**Calculated maximum atomic spin moment, degree of spin polarisation near the Fermi level and density of states near the Fermi level of crystals of two elements**

The table below gives the maximum atomic spin moment, degree of spin polarisation near the Fermi level and density of states near the Fermi level of 10 crystals of two elements, calculated with PBEsol in PySCF 2.15.1. The crystal structures had been relaxed beforehand with PBE. The mean atomic mass in the table is not a result of the calculations. It follows directly from the formula.

| crystal | max. spin moment of an atom (μB) | mean atomic mass (u) | degree of spin polarisation (%) | DOS within 0.2 eV of the Fermi level (states/eV per atom) |
|---|---|---|---|---|
| SmCd (CsCl type) | 6.01 | 131.4 | 85.3 | 4.7 |
| Ni3Ag (Fm-3m) | 0.63 | 71.0 | 76.8 | 1.6 |
| DyEr (WC type) | 5.66 | 164.9 | 68.7 | 5.2 |
| ErLu (WC type) | 3.01 | 171.1 | 52.7 | 3.9 |
| MnSi (P2_13) | 1.13 | 41.5 | 50.0 | 0.6 |
| TiS (zinc blende) | 0.79 | 40.0 | 47.5 | 1.3 |
| CoRh (WC type) | 1.89 | 80.9 | 23.1 | 1.1 |
| RuMo (CsCl type) | 0.30 | 98.5 | 16.3 | 2.0 |
| CrSi (P2_13) | 0.57 | 40.0 | 14.4 | 1.0 |
| ErY (WC type) | 3.52 | 128.1 | 0.2 | 1.6 |

Crystals with a higher mean atomic mass tend, on the whole, to have a higher density of states near the Fermi level as well. For MnSi and TiS the tendency is reversed. The mean atomic mass is 41.5 u for MnSi and 40.0 u for TiS, while the density of states near the Fermi level is 0.6 states/eV per atom and 1.3 states/eV per atom, so that the density of states near the Fermi level of MnSi is lower despite its higher mean atomic mass. At 5.2 states/eV per atom, the density of states near the Fermi level of DyEr is the highest in the table. That of MnSi, at 0.6 states/eV per atom, is the lowest.